# Band gaps across crystals of space group I-4

The table lists the band gaps of 8 crystals of space group I-4, calculated with HSE06 in VASP 6.6.1. Crystal structures come from a prior relaxation with PBEsol. Unlike the other columns, the mean atomic mass follows directly from the formula.

| crystal | band gap (eV) | mean atomic mass (u) |
|---|---|---|
| BPO4 | 9.4 | 17.63 |
| CdSO4 | 5.5 | 34.74 |
| Cr2AgBiO8 | 2.3 | 45.74 |
| BaMgWMoO8 | 4.7 | 47.45 |
| Li2AlInSe4 | 3.2 | 58.95 |
| MgAg2SnS4 | 1.8 | 60.87 |
| Mg2SiSnAs4 | 1.8 | 61.89 |
| Ga2HgS4 | 2.8 | 66.90 |

The mean atomic mass tends to be lower where the band gap is larger. One exception: Li2AlInSe4 has a larger band gap than Cr2AgBiO8 (3.2 eV against 2.3 eV), while its mean atomic mass is higher (58.95 u against 45.74 u). The 4 crystals that contain oxygen have a mean band gap of 5.5 eV, the others one of 2.4 eV.